## Band gap, lattice parameter a and c/a ratio across crystals with the rutile structure

The band gap, lattice parameter a and c/a ratio below are computed values. We got them with PBE in the unnamed code, for 7 crystals with the rutile structure. The mean atomic mass is just the formula, worked out. No calculation needed.

\begin{tabular}{lrrrr}
\hline
crystal & band gap (eV) & mean atomic mass (u) & a (Å) & c/a \\
\hline
SiO2 & 5.04 & 20.0 & 4.236 & 0.635 \\
IrO2 & 0.00 & 74.7 & 4.529 & 0.702 \\
MgF2 & 6.83 & 20.8 & 4.699 & 0.658 \\
ZnF2 & 3.52 & 34.5 & 4.801 & 0.661 \\
RuO2 & 0.00 & 44.4 & 4.523 & 0.690 \\
GeO2 & 1.23 & 34.9 & 4.488 & 0.647 \\
SnSe2 & 0.00 & 92.2 & 6.564 & 0.613 \\
\hline
\end{tabular}

Put the band gap next to the mean atomic mass. Mostly, when one goes up, the other goes down. Here's an exception. The band gap of MgF2, 6.83 eV, is larger than the 5.04 eV of SiO2. Even so, the mean atomic mass of MgF2 is higher: 20.8 u, where SiO2 has 20.0 u.